## Calculated density of states near the Fermi level, work function, band gap and mean nearest-neighbour distance of single layers that contain tellurium

The following table gathers calculated values of the density of states near the Fermi level, work function, band gap and mean nearest-neighbour distance for 7 single layers that contain tellurium. All of them come from r2SCAN+D3(BJ) calculations carried out in VASP.

```
crystal     DOS within 0.2 eV of the Fermi level (states/eV per atom)  work function (eV)  band gap (eV)  mean nearest-neighbour distance (Å)
In2Te3                                                           0.33               5.601           0.00                                2.923
Ti2PTe2                                                          0.40               5.008           0.00                                2.593
ZrHfTe2Se2                                                       0.11               4.994           0.00                                2.742
TiTe2                                                            0.41               4.918           0.00                                2.769
HfTe2                                                            0.19               4.765           0.00                                2.883
MoTe2                                                            0.17               4.662           0.00                                2.732
HfTaTe4                                                          0.46               4.523           0.00                                2.822
```

In this set, no crystal exceeds In2Te3 in mean nearest-neighbour distance (2.923 Å), and none falls below Ti2PTe2 (2.593 Å). The mean nearest-neighbour distance does not follow the density of states near the Fermi level in any recognisable way across this set.